## Calculated net spin moment per atom, degree of spin polarisation near the Fermi level and volume per atom, crystals of two elements

For 12 crystals of two elements, the net spin moment per atom, degree of spin polarisation near the Fermi level and volume per atom were calculated with PBEsol using the unnamed plane-wave code. The results are tabulated below. Unlike the other columns, the mean atomic mass followed directly from the formula.

\begin{tabular}{lrrrrr}
\hline
crystal & structure & net moment per atom (μB) & mean atomic mass (u) & degree of spin polarisation (\%) & volume per atom (Å³) \\
\hline
MnCr5 & Cmmm & 0.0 & 52.5 & 11.7 & 11.0 \\
InNi3 & P6\_3/mmc & 0.1 & 72.7 & 39.4 & 12.5 \\
MgRu2 & cubic Laves & 0.3 & 75.5 & 3.8 & 15.6 \\
La2Co3 & Cmce & 0.3 & 90.9 & 28.3 & 18.1 \\
MnSi & P2\_13 & 0.5 & 41.5 & 34.8 & 11.2 \\
NdB6 & Pm-3m & 0.5 & 29.9 & 92.3 & 9.9 \\
MnW & Cmm2 & 0.6 & 119.4 & 44.6 & 13.4 \\
MoO2 & P4\_2/mnm & 0.6 & 42.6 & 36.6 & 11.2 \\
CoCu & P2/m & 0.8 & 61.2 & 60.5 & 10.9 \\
VF2 & fluorite & 1.0 & 29.6 & 100.0 & 11.0 \\
Fe2As & P4/nmm & 1.1 & 62.2 & 72.8 & 12.3 \\
LaCo5 & P6/mmm & 1.1 & 72.3 & 79.8 & 13.8 \\
\hline
\end{tabular}

A higher degree of spin polarisation near the Fermi level tended to go with a larger net spin moment per atom in this table. NdB6 and CoCu were one exception. Although NdB6 had the higher degree of spin polarisation near the Fermi level (92.3 %, against 60.5 % for CoCu), its net spin moment per atom of 0.5 μB was smaller than the 0.8 μB of CoCu.

VF2 came out with the highest degree of spin polarisation near the Fermi level (100.0 %), while MgRu2 had the lowest degree of spin polarisation near the Fermi level (3.8 %). Averaged over the 3 crystals that contain manganese, the degree of spin polarisation near the Fermi level was 30.4 %, against 57.1 % for the rest.